Crystals of space group R3m: transverse speed of sound and bulk modulus

The table lists the transverse speed of sound and bulk modulus of 11 crystals of space group R3m, calculated with PET-OMat-S+D3(BJ) in UPET 0.3.1.

<table>
<tr><th>crystal</th><th>transverse speed of sound (km/s)</th><th>bulk modulus (GPa)</th></tr>
<tr><td>YScIn2N4</td><td>3.88</td><td>172.2</td></tr>
<tr><td>ZnBe3Te2S2</td><td>3.08</td><td>71.7</td></tr>
<tr><td>Al7Sb3As4</td><td>2.87</td><td>62.9</td></tr>
<tr><td>Ga7Sb3As4</td><td>2.45</td><td>57.2</td></tr>
<tr><td>GaAlSb2</td><td>2.45</td><td>50.3</td></tr>
<tr><td>Ga4In3As7</td><td>2.33</td><td>59.5</td></tr>
<tr><td>MgAlSbTe</td><td>2.12</td><td>44.4</td></tr>
<tr><td>AlInBiAs</td><td>2.00</td><td>47.5</td></tr>
<tr><td>In7Sb3As4</td><td>1.86</td><td>47.0</td></tr>
<tr><td>Cd2TeSe</td><td>1.44</td><td>43.0</td></tr>
<tr><td>HgCdTe2</td><td>1.32</td><td>39.4</td></tr>
</table>

YScIn2N4 has the highest bulk modulus in the table, 172.2 GPa, and HgCdTe2 the lowest, 39.4 GPa. A higher bulk modulus tends to go with a higher transverse speed of sound.

Ga4In3As7 breaks the pattern relative to GaAlSb2. Its bulk modulus is higher (59.5 GPa against 50.3 GPa), and still its transverse speed of sound is lower (2.33 km/s against 2.45 km/s). Along Al7Sb3As4 62.9 GPa, Ga7Sb3As4 57.2 GPa, In7Sb3As4 47.0 GPa, one element descends its group and the bulk modulus falls step by step.